### Change in volume per atom and maximum gap near the Fermi level of point defects in crystals that contain selenium

This table holds change in volume per atom and maximum gap near the Fermi level for 6 point defects in crystals that contain selenium. The values come from PBEsol calculations run in VASP 6.6.1.

```
crystal     crystal structure                      defect  change in volume (%)  max. gap near the Fermi level (eV)
Zn3CdTeSe3                 Cm                    16.7% Sb                 3.844                                 0.4
Zn3SeS2                   R3m                      25% Cl                 5.415                                 0.4
Cd2SeS                   P3m1                    11.1% Cl                 1.877                                 0.6
Zn3Se2S                  P3m1   P-doped, cell of 24 atoms                 0.038                                 1.4
Mg5SeS4                 I-4m2                       25% P                 1.532                                 1.5
Mg3Se2S                  Imm2  Al-doped, cell of 30 atoms                -0.965                                 2.5
```

Of the crystals in the table, 3 contain zinc. Their mean maximum gap near the Fermi level is 0.7 eV, and that of the others is 1.5 eV. The maximum gap near the Fermi level and the change in volume per atom tend to move in opposite directions: a larger maximum gap near the Fermi level usually comes with a smaller change in volume per atom. An exception appears with Mg5SeS4 with 25% P (maximum gap near the Fermi level 1.5 eV, change in volume per atom 1.532 %) and P-doped Zn3Se2S (maximum gap near the Fermi level 1.4 eV, change in volume per atom 0.038 %): the crystal with the larger maximum gap near the Fermi level, Mg5SeS4 with 25% P, has the larger change in volume per atom.